**Calculated change in volume per atom and maximum atomic spin moment of nitrogen-doped crystals**

Here we have calculated the change in volume per atom and maximum atomic spin moment for 13 nitrogen-doped crystals, using PBE as the method and VASP as the program, and collected the results in a table.

| crystal | crystal structure | defect | change in volume (%) | max. spin moment of an atom (μB) |
|---|---|---|---|---|
| TiSiO4 | C2 | N-doped, cell of 36 atoms | 2.086 | 0.5 |
| HfTiO4 | I-4m2 | N-doped, cell of 30 atoms | 0.402 | 0.5 |
| TiO2 | I4_1/amd | N-doped, cell of 30 atoms | 0.416 | 0.5 |
| MgZnW2O8 | P2 | N-doped, cell of 24 atoms | 0.894 | 0.5 |
| ZnIn4CdO8 | F-43m | N-doped, cell of 28 atoms | 0.323 | 0.4 |
| ZnCdO2 | R3m | N-doped, cell of 28 atoms | 0.045 | 0.4 |
| CeO2 | fluorite | N-doped, cell of 24 atoms | 0.501 | 0.4 |
| Zn3Cd2O5 | Cm | N-doped, cell of 30 atoms | 0.052 | 0.4 |
| WO3 | P4/nmm | N-doped, cell of 32 atoms | 0.308 | 0.4 |
| TeO2 | P4_32_12 | N-doped, cell of 24 atoms | 0.192 | 0.4 |
| ZnGaTlO4 | R3m | N-doped, cell of 28 atoms | 0.302 | 0.3 |
| MgZnO2 | P-6m2 | N-doped, cell of 32 atoms | 0.205 | 0.3 |
| Mg2Zn3O5 | C2/m | N-doped, cell of 30 atoms | 0.172 | 0.3 |

As a rule of thumb for this table, a larger maximum atomic spin moment mostly comes with a larger change in volume per atom, even if not every pair of crystals follows it. Not every pair follows the trend, however. N-doped ZnCdO2 has a larger maximum atomic spin moment than N-doped ZnGaTlO4, with 0.4 μB compared with 0.3 μB, but its change in volume per atom of 0.045 % is smaller than the 0.302 % of N-doped ZnGaTlO4. The tendency also fails for N-doped Zn3Cd2O5 compared with N-doped MgZnO2. Here N-doped Zn3Cd2O5 is the crystal with the larger maximum atomic spin moment (0.4 μB versus 0.3 μB), and still its change in volume per atom is smaller, since it comes to 0.052 %, whereas N-doped MgZnO2 has 0.205 %.